Data memo: change in volume per atom and distance to the site's neighbours of point defects in crystals that contain selenium

Calculations with rev-vdW-DF2 in VASP gave the change in volume per atom and distance to the site's neighbours shown below for 9 point defects in crystals that contain selenium.

```
crystal	crystal structure	defect	change in volume (%)	mean distance to neighbours (Å)
Mo4Te5Se3	Pm	Bi-doped, cell of 24 atoms	0.7	2.8796
WMoTeSe3	P3m1	Br-doped, cell of 24 atoms	-0.9	2.6394
WSe2	P6_3/mmc	Pt-doped, cell of 24 atoms	1.9	2.5766
PdPtSe4	P2_1/c	I-doped, cell of 24 atoms	1.9	2.7875
Mo4Se5S3	P3m1	Sc-doped, cell of 36 atoms	1.3	2.5879
Al2TeSe	P3m1	I-doped, cell of 32 atoms	-0.2	2.8990
ZrSe2	CdI2 type	25% Ga	-2.6	2.6510
Ge4TeSe2S	Pm	12.5% Sb	-0.1	2.7671
InSe	P6_3/mmc	6.25% Co	-4.4	2.7058
```

Sorting by change in volume per atom gives no clear ordering of the distance to the site's neighbours.